### Formation energy and band gap for a set of crystals that contain nitrogen: calculated values

The table below lists the formation energy and band gap of 8 crystals that contain nitrogen, calculated with PBEsol in Quantum ESPRESSO. The column for mean atomic mass is computed from the formula of each crystal and is independent of the method used.

| crystal | structure | formation energy (eV/atom) | band gap (eV) | mean atomic mass (u) |
|---|---|---|---|---|
| Al6As2PN3 | Cm | −0.71 | 0.0 | 32.1 |
| Sc4AlInN6 | C2/m | −1.53 | 0.9 | 33.8 |
| Y2ScAlN4 | C2/m | −1.63 | 0.2 | 38.2 |
| Y2ScAlGa4N8 | P3m1 | −0.97 | 1.8 | 40.0 |
| Ga5BP3N3 | Cm | −0.16 | 0.0 | 41.2 |
| Nb3N5 | Cmcm | −1.01 | 0.7 | 43.6 |
| Nb4V2C3N3 | C2/m | −0.88 | 0.0 | 46.0 |
| TaNbN2 | P3m1 | −0.92 | 0.0 | 75.5 |

For the 3 crystals that contain scandium, the band gap averages 1.0 eV. The corresponding figure for the other crystals is 0.1 eV. In general, the band gap is smaller where the formation energy is higher, with some exceptions. The tendency does not hold for Y2ScAlGa4N8 and Y2ScAlN4: with −0.97 eV/atom the formation energy of Y2ScAlGa4N8 is higher than the −1.63 eV/atom of Y2ScAlN4, while the band gap of Y2ScAlGa4N8, 1.8 eV, is larger than that of Y2ScAlN4, 0.2 eV.